Ran 6 point defects in crystals that contain lithium in VASP 6.6.1 with PBE+D3(BJ). The table lists the resulting maximum atomic spin moment and gap between filled and empty levels. Geometry came from an earlier relaxation with PBEsol, not with the method used here.

| crystal | crystal structure | defect | max. spin moment of an atom (μB) | gap between filled and empty levels (eV) |
|---|---|---|---|---|
| LiCl | R-3m | 3.7% S, +1% biaxial strain in the (111) plane | 0.463 | 0.31 |
| LiH2BrO | Cmcm | Se-doped, cell of 40 atoms | 0.457 | 0.00 |
| LiCSN | P6_3mc | 25% O | 0.299 | 0.67 |
| Li6MgF8 | Fm-3m | F vacancy (5-fold site), cell of 29 atoms | 0.065 | 0.85 |
| Li2IBr | P3m1 | Br vacancy, cell of 35 atoms | 0.037 | 0.69 |
| LiH | R-3m | H vacancy, −2.4% biaxial strain in the (111) plane, cell of 53 atoms | 0.033 | 0.87 |

As maximum atomic spin moment goes up, gap between filled and empty levels mostly goes down. A few rows do not fit. Compare LiCl with 3.7% S and Se-doped LiH2BrO. LiCl with 3.7% S has the larger maximum atomic spin moment, 0.463 μB against 0.457 μB. But its gap between filled and empty levels is larger, 0.31 eV against 0.00 eV. Maximum atomic spin moment runs from 0.033 μB for the H vacancy in LiH up to 0.463 μB for LiCl with 3.7% S.